## Table of formation energy, minimum direct gap and effective hole mass for crystals of space group I-4

This table covers 9 crystals of space group I-4. Its columns give the formation energy, minimum direct gap and effective hole mass. The numbers come from PBE calculations run in SIESTA 5.4.2.

\begin{tabular}{lrrr}
\hline
crystal & formation energy (eV/atom) & minimum direct gap (eV) & hole mass (mₑ) \\
\hline
In2HgSe4 & -0.5580 & 0.65 & 0.195 \\
AlGaAg2S4 & -0.6623 & 1.51 & 0.601 \\
Mg5Te4Se & -0.9494 & 2.32 & 0.457 \\
YNbSi2O8 & -2.8340 & 2.68 & 1.570 \\
ScTa2AlO8 & -3.0427 & 3.54 & 1.492 \\
YScTa2O8 & -3.2644 & 4.00 & 1.931 \\
LuScTa2O8 & -3.2407 & 4.05 & 1.880 \\
Zr2HfSiO8 & -3.2574 & 4.07 & 2.181 \\
ZrHfSiGeO8 & -2.7630 & 4.11 & 1.520 \\
\hline
\end{tabular}

A pattern appears when we sort by minimum direct gap. As the minimum direct gap becomes larger, the effective hole mass mostly becomes larger. Some crystals may break the pattern. The trend has exceptions, and ZrHfSiGeO8 and YScTa2O8 are one example. ZrHfSiGeO8 has a larger minimum direct gap than YScTa2O8 (4.11 eV versus 4.00 eV). Still, the effective hole mass of ZrHfSiGeO8 is smaller (1.520 mₑ versus 1.931 mₑ).